We calculated the surface energy, work function and mean nearest-neighbour distance of 8 films with (110) faces with PBEsol. The runs were done in Quantum ESPRESSO 7.5. The table below collects the results.

```json
[
  {"crystal": "CrB(110)", "crystal structure": "I4_1/amd", "film": "6.1 Å", "surface energy (J/m²)": 3.3, "work function (eV)": 5.11, "mean nearest-neighbour distance (Å)": 1.899},
  {"crystal": "SrB6(110)", "crystal structure": "Pm-3m", "film": "8.8 Å", "surface energy (J/m²)": 3.0, "work function (eV)": 4.92, "mean nearest-neighbour distance (Å)": 1.867},
  {"crystal": "TiTaVC3(110)", "crystal structure": "I4mm", "film": "4.3 Å", "surface energy (J/m²)": 1.9, "work function (eV)": 3.71, "mean nearest-neighbour distance (Å)": 2.057},
  {"crystal": "FeRh(110)", "crystal structure": "CsCl type", "film": "12.6 Å", "surface energy (J/m²)": 2.2, "work function (eV)": 4.94, "mean nearest-neighbour distance (Å)": 2.539},
  {"crystal": "Al2Ru(110)", "crystal structure": "I4/mmm", "film": "8.8 Å", "surface energy (J/m²)": 2.0, "work function (eV)": 4.52, "mean nearest-neighbour distance (Å)": 2.543},
  {"crystal": "Na2HgSn(110)", "crystal structure": "F-43m", "film": "5.1 Å", "surface energy (J/m²)": 0.3, "work function (eV)": 2.68, "mean nearest-neighbour distance (Å)": 2.968},
  {"crystal": "ZnNi(110)", "crystal structure": "P4/mmm", "film": "7.5 Å", "surface energy (J/m²)": 2.0, "work function (eV)": 4.63, "mean nearest-neighbour distance (Å)": 2.445},
  {"crystal": "TiSiGe(110)", "crystal structure": "F222", "film": "6.3 Å", "surface energy (J/m²)": 1.9, "work function (eV)": 4.71, "mean nearest-neighbour distance (Å)": 2.447}
]
```

At 5.11 eV, CrB(110) shows the largest work function of the set. Na2HgSn(110) shows the smallest, with 2.68 eV. Crystals with a larger work function tend to have a higher surface energy. The trend is not strict. Compare TiSiGe(110) with Al2Ru(110). The work function is larger for TiSiGe(110) (4.71 eV against 4.52 eV). The surface energy is lower for TiSiGe(110) (1.9 J/m² against 2.0 J/m²).